For each of 6 crystals of space group Amm2, the table gives the volume per atom, effective hole mass and minimum direct gap, computed with PBEsol using the GPAW code.

| crystal | volume per atom (Å³) | hole mass (mₑ) | minimum direct gap (eV) |
|---|---|---|---|
| MgZn2CdO4 | 13.39 | 0.5 | 0.658 |
| HfTiPb2S6 | 23.55 | 0.6 | 0.959 |
| KYHf2S6 | 24.20 | 0.8 | 1.227 |
| TaPb2BiO6 | 16.59 | 0.6 | 1.773 |
| YVPb2O6 | 15.25 | 0.7 | 2.570 |
| PbZrO3 | 14.38 | 0.6 | 2.803 |

On the whole, crystals with a larger volume per atom also have a larger effective hole mass, though the rule is not strict. One pair that breaks the pattern is HfTiPb2S6 and YVPb2O6. Although HfTiPb2S6 has a larger volume per atom (23.55 Å³, compared with 15.25 Å³ for YVPb2O6), its effective hole mass is smaller (0.6 mₑ, compared with 0.7 mₑ). No crystal in the table has a volume per atom above that of KYHf2S6, which comes to 24.20 Å³, and none falls below that of MgZn2CdO4, at 13.39 Å³.